## Maximum atomic spin moment and mean nearest-neighbour distance, computed for crystals of space group P2/m that contain oxygen

Calculations with PBE in VASP gave the maximum atomic spin moment and mean nearest-neighbour distance of 8 crystals of space group P2/m that contain oxygen shown in the table.

```
crystal    max. spin moment of an atom (μB)  mean nearest-neighbour distance (Å)
Li2ScVO4                                1.7                                 2.09
LiMn2AgO4                               3.6                                 2.01
Li2CoGeO4                               2.5                                 2.00
Hf2TiMoO8                               1.7                                 2.03
Mn2FeO3                                 4.4                                 2.18
Li4MnCuO4                               3.1                                 1.94
NaLiMn2O4                               3.6                                 2.02
Hf2TiTaO8                               0.5                                 2.03
```

In this table, maximum atomic spin moment does not follow mean nearest-neighbour distance in any clear way.